### Crystals of three elements: maximum zone-centre phonon frequency without LO shift, elastic constant C44 and minimum optical phonon frequency

This memo covers 12 crystals of three elements. Their maximum zone-centre phonon frequency without LO shift, elastic constant C44 and minimum optical phonon frequency were calculated with UPET 0.3.1 using PET-OMAD-S, and the results are tabulated below.

| crystal | max. phonon at Γ, no LO shift (cm⁻¹) | C44 (GPa) | min. optical phonon at Γ (cm⁻¹) |
|---|---|---|---|
| KSnP (P6_3/mmc) | 241.5 | 9.8 | -47 |
| LiAl2Ag2 (P4/nmm) | 322.8 | 12.8 | 39 |
| KLaTe2 (R-3m) | 129.8 | 15.3 | 83 |
| Ba2HfSe4 (I4/mmm) | 239.0 | 16.6 | 32 |
| InAlSb2 (R3m) | 305.5 | 22.0 | 44 |
| Al3Sb2P (P3m1) | 407.2 | 26.2 | 44 |
| YCuO2 (P6_3/mmc) | 726.6 | 37.3 | 59 |
| YInN2 (P3m1) | 534.0 | 42.0 | 100 |
| Al4AsP3 (I-42m) | 426.3 | 53.6 | 116 |
| HfIrSb (half-Heusler) | 162.5 | 61.0 | 155 |
| Al2NiCu (Heusler) | 306.4 | 98.5 | 129 |
| Hf3BC2 (I4/mmm) | 629.6 | 107.4 | 111 |

There is a general tendency for the minimum optical phonon frequency to be higher where the elastic constant C44 is higher. Compare Al3Sb2P with KLaTe2: elastic constant C44 26.2 GPa against 15.3 GPa, minimum optical phonon frequency 44 cm⁻¹ against 83 cm⁻¹. Here the higher elastic constant C44 comes with a lower minimum optical phonon frequency, contrary to the tendency. The highest minimum optical phonon frequency belongs to HfIrSb (155 cm⁻¹) and the lowest to KSnP (-47 cm⁻¹). The phonon table reports imaginary frequencies as negative numbers. A structure showing such a value is not stable in the form considered.